# Computed values: elastic constant C44 and maximum zone-centre phonon frequency without LO shift of crystals of space group I-4

The table lists the elastic constant C44 and maximum zone-centre phonon frequency without LO shift of 9 crystals of space group I-4. All values were calculated with PET-OMAD-S in UPET 0.3.1.

```
crystal     C44 (GPa)  max. phonon at Γ, no LO shift (cm⁻¹)
CaMgW2Se8        1.36                                309.29
AlHgBiTe4        3.47                                302.83
CaMgW2S8        10.12                                464.75
Na2CuPS4        16.86                                506.42
HfCuAgHgS4      19.69                                367.88
CuAgHgSnS4      22.78                                324.49
CuAg2PS4        23.20                                467.80
VBi2SbO8        28.62                                757.15
GaCu2BTe4       39.05                                495.56
```

The maximum zone-centre phonon frequency without LO shift is highest for VBi2SbO8 and lowest for AlHgBiTe4. The values are 757.15 cm⁻¹ and 302.83 cm⁻¹. In most pairs of crystals, the one with the higher elastic constant C44 also has the higher maximum zone-centre phonon frequency without LO shift.

CuAgHgSnS4 and CaMgW2S8 break the tendency. With 22.78 GPa, the elastic constant C44 of CuAgHgSnS4 is higher than the 10.12 GPa of CaMgW2S8. Its maximum zone-centre phonon frequency without LO shift, 324.49 cm⁻¹, is lower than the 464.75 cm⁻¹ of CaMgW2S8. Split the table in two. The 3 crystals that contain mercury average 331.73 cm⁻¹ in maximum zone-centre phonon frequency without LO shift. The others average 500.16 cm⁻¹.